## Calculated formation energy, volume per atom and maximum zone-centre phonon frequency without LO shift for crystals that contain tantalum

Below are 9 crystals that contain tantalum. For each one, the table gives formation energy, volume per atom and maximum zone-centre phonon frequency without LO shift. The values come from SevenNet-l3i5+D3(BJ) calculations in SevenNet.

| crystal | formation energy (eV/atom) | volume per atom (Å³) | max. phonon at Γ, no LO shift (cm⁻¹) |
|---|---|---|---|
| LaYTa2O8 (P2) | -3.2943 | 13.1 | 785.25 |
| ScTaO4 (I-4m2) | -3.2003 | 13.3 | 665.02 |
| MgTaNbO6 (P-42_1m) | -2.7591 | 11.6 | 854.11 |
| NaLiTa2O6 (P4/mmm) | -2.6320 | 12.4 | 904.59 |
| Sr3TaIn3Si2O14 (P321) | -2.5928 | 14.6 | 930.73 |
| Li2TaNbO6 (P4mm) | -2.5338 | 12.7 | 932.45 |
| YTaIBr7 (P1) | -1.4291 | 33.4 | 253.13 |
| Ta3Nb3Br16 (Cm) | -1.0949 | 25.5 | 279.56 |
| TaNbP2 (Imm2) | -1.0532 | 15.5 | 342.14 |

- Li2TaNbO6 has the highest maximum zone-centre phonon frequency without LO shift, at 932.45 cm⁻¹. YTaIBr7 has the lowest, at 253.13 cm⁻¹.
- Sort the crystals by volume per atom. The maximum zone-centre phonon frequency without LO shift then mostly falls along the list. So a larger volume per atom tends to go with a lower maximum zone-centre phonon frequency without LO shift.
- Sr3TaIn3Si2O14 and LaYTa2O8 are one exception. The volume per atom of Sr3TaIn3Si2O14 is larger (14.6 Å³ against 13.1 Å³). But its maximum zone-centre phonon frequency without LO shift is higher (930.73 cm⁻¹ against 785.25 cm⁻¹).
- A further exception is Li2TaNbO6 compared with MgTaNbO6. Li2TaNbO6 has a larger volume per atom (12.7 Å³ vs. 11.6 Å³), but its maximum zone-centre phonon frequency without LO shift is higher (932.45 cm⁻¹ vs. 854.11 cm⁻¹).
- Consider the 6 crystals that contain oxygen. On average their maximum zone-centre phonon frequency without LO shift is 845.36 cm⁻¹. The remaining crystals average 291.61 cm⁻¹.